We list 15 nitrogen-doped crystals that contain oxygen in the table below. Each row shows the substitution energy, gap between filled and empty levels and maximum atomic spin moment of one crystal. These values were computed with r2SCAN in VASP.

| crystal | crystal structure | defect | substitution energy (eV) | gap between filled and empty levels (eV) | max. spin moment of an atom (μB) |
|---|---|---|---|---|---|
| Mg2ZnCdO4 | P4/mmm | N-doped, cell of 32 atoms | 4.8 | 0.00 | 0.33 |
| MgZn3O4 | P3m1 | N-doped, cell of 32 atoms | 5.0 | 0.00 | 0.39 |
| ThO2 | fluorite | N-doped, cell of 24 atoms | 6.1 | 0.00 | 0.46 |
| CdH2O2 | – | N-doped, sheet, cell of 35 atoms | 4.8 | 0.00 | 0.50 |
| KLaTi2O6 | P4/mmm | N-doped, cell of 40 atoms | 5.6 | 0.00 | 0.52 |
| WMoO6 | P4cc | N-doped, cell of 32 atoms | 5.0 | 0.00 | 0.54 |
| Ba3SrMo4O16 | P1 | N-doped, cell of 48 atoms | 5.1 | 1.21 | 0.54 |
| K6Si2O7 | P2_1/c | N-doped, cell of 30 atoms | 5.2 | 1.44 | 0.55 |
| NbAlO4 | Pbcn | N-doped, cell of 48 atoms | 5.0 | 1.69 | 0.57 |
| MgZnGe2O6 | R3 | N-doped, cell of 40 atoms | 4.9 | 1.86 | 0.57 |
| CdSnO3 | R-3 | N-doped, cell of 40 atoms | 4.7 | 1.35 | 0.57 |
| CaSeO4 | I4_1/a | N-doped, cell of 24 atoms | 4.6 | 1.82 | 0.59 |
| SiO2 | P4_2/mnm | N-doped, cell of 24 atoms | 4.6 | 1.68 | 0.60 |
| Ga2O3 | C2/m | N-doped, cell of 30 atoms | 4.6 | 2.16 | 0.61 |
| Li2MnO3 | C2/m | N-doped, cell of 36 atoms | 4.7 | 1.10 | 2.78 |

N-doped WMoO6 and N-doped K6Si2O7 have nearly the same maximum atomic spin moment, 0.54 μB and 0.55 μB. Their gap between filled and empty levels differs clearly, with 0.00 eV against 1.44 eV. The table shows a tendency. The gap between filled and empty levels mostly grows with the maximum atomic spin moment. Compare N-doped Li2MnO3 with N-doped NbAlO4. The maximum atomic spin moment is larger for N-doped Li2MnO3 (2.78 μB against 0.57 μB). The gap between filled and empty levels is smaller for N-doped Li2MnO3 (1.10 eV against 1.69 eV). This runs against the tendency. Another counterexample involves N-doped SiO2 and N-doped MgZnGe2O6. Of the two, N-doped SiO2 has the larger maximum atomic spin moment: 0.60 μB, while N-doped MgZnGe2O6 has 0.57 μB. Still, N-doped SiO2 has a gap between filled and empty levels of 1.68 eV, which is smaller than the 1.86 eV of N-doped MgZnGe2O6.